**Calculated lattice parameter a and band gap of crystals of space group P-4m2 that contain phosphorus**

For 13 crystals of space group P-4m2 that contain phosphorus, the lattice parameter a and band gap given here were obtained from r2SCAN calculations carried out with VASP.

| crystal | a (Å) | band gap (eV) |
|---|---|---|
| Al4AsP3 | 3.906 | 1.720 |
| GaSbP2 | 3.935 | 0.000 |
| In3BP2N2 | 3.553 | 0.000 |
| Ga4AsP3 | 3.893 | 1.707 |
| Al4SbP2N | 3.821 | 0.488 |
| AlSb3P4 | 3.857 | 0.000 |
| AlIn3P4 | 4.092 | 1.574 |
| AlInSbP | 4.251 | 0.534 |
| In4SbP2N | 4.155 | 0.000 |
| In6SbAs2P3 | 4.301 | 0.249 |
| B2SbP | 3.444 | 0.703 |
| AlGa2InP4 | 3.932 | 1.737 |
| ZnPbP2 | 4.095 | 0.000 |

Within this set, knowing the lattice parameter a of a crystal says little about its band gap. Similar lattice parameters a, 3.906 Å for Al4AsP3 and 3.935 Å for GaSbP2, go here with distinctly different band gaps, 1.720 eV and 0.000 eV.